The table lists the band gaps of 8 crystals of space group P2_1, calculated with PBEsol in the unnamed plane-wave code. The mean atomic mass is not a result of the calculations but follows from the formula.

| crystal | mean atomic mass (u) | band gap (eV) |
|---|---|---|
| ScTaO4 | 48.3 | 3.175 |
| YTaO4 | 55.6 | 3.118 |
| LaTaO4 | 64.0 | 2.535 |
| Ni2BiAsP2 | 77.2 | 0.000 |
| CoPdGe2 | 77.7 | 0.000 |
| Pd2TeSeS2 | 80.6 | 0.701 |
| CoIrSiGe | 88.0 | 0.000 |
| Cu5Au5Sn2 | 128.3 | 0.000 |

In general, the band gap is smaller where the mean atomic mass is higher. Pd2TeSeS2 has a higher mean atomic mass than Ni2BiAsP2, 80.6 u against 77.2 u. Its band gap is nevertheless larger, 0.701 eV against 0.000 eV. Replacing one element by the next in its group decreases the band gap each time: ScTaO4 3.175 eV, YTaO4 3.118 eV, LaTaO4 2.535 eV.